For 11 crystals that contain oxygen I give here the minimum direct gaps. The values come from my own calculations with QSGW, run in VASP 6.6.1. Before these calculations I relaxed the crystal structures with a different method, PBEsol. Mean atomic masses are taken from the formula of each crystal. They are not calculated results.

<table>
<tr><th>crystal</th><th>structure</th><th>minimum direct gap (eV)</th><th>mean atomic mass (u)</th></tr>
<tr><td>MgO</td><td>rock salt</td><td>9.055</td><td>20.2</td></tr>
<tr><td>ZrSi3O8</td><td>Cmmm</td><td>6.389</td><td>25.3</td></tr>
<tr><td>Si3SnO8</td><td>Cmmm</td><td>7.098</td><td>27.6</td></tr>
<tr><td>LaScAl2O6</td><td>P-3m1</td><td>7.108</td><td>33.4</td></tr>
<tr><td>Ga2O3</td><td>R-3c</td><td>6.247</td><td>37.5</td></tr>
<tr><td>ZnO</td><td>rock salt</td><td>4.905</td><td>40.7</td></tr>
<tr><td>LiTaO3</td><td>R3c</td><td>6.574</td><td>47.2</td></tr>
<tr><td>LaAl2BiO6</td><td>P-3m1</td><td>4.869</td><td>49.8</td></tr>
<tr><td>In2O3</td><td>R-3c</td><td>3.638</td><td>55.5</td></tr>
<tr><td>Ba2HfTiO6</td><td>Fm-3m</td><td>5.048</td><td>59.7</td></tr>
<tr><td>Ba2TiPbO6</td><td>Fm-3m</td><td>4.080</td><td>62.6</td></tr>
</table>

The minimum direct gap ranges from 3.638 eV for In2O3 to 9.055 eV for MgO. On the whole, the mean atomic mass is lower where the minimum direct gap is larger. Compare LaScAl2O6 and ZrSi3O8. Although the minimum direct gap of LaScAl2O6 (7.108 eV) is larger than that of ZrSi3O8 (6.389 eV), the mean atomic mass of LaScAl2O6 (33.4 u) is higher than that of ZrSi3O8 (25.3 u).